# Crystals of three elements: calculated band gaps

Below we give the band gaps for 11 crystals of three elements, as calculated with PBE+D3(BJ) in Quantum ESPRESSO. We relax all crystal structures with PBEsol before these calculations. Unlike the other columns, the mean atomic mass is not a calculated result. It follows from the formula alone.

```
crystal  structure  band gap (eV)  mean atomic mass (u)
Mg4InSb       R-3m            0.0                    56
Cd2BiBr       P3m1            0.0                   128
Cu2NCl          C2            0.0                    44
Al2SbAs       P3m1            0.3                    63
RbAgO       P4/nmm            0.5                    70
Ca4Bi2O     I4/mmm            0.8                    85
RbCuO       I4/mmm            1.2                    55
CaZn5O6         R3            1.3                    39
MgCdTe2      I-42d            1.6                    98
MgZnSe2        R3m            1.7                    62
K3Br2Cl       P3m1            4.4                    52
```

The mean atomic mass and the band gap show no clear relation in this table.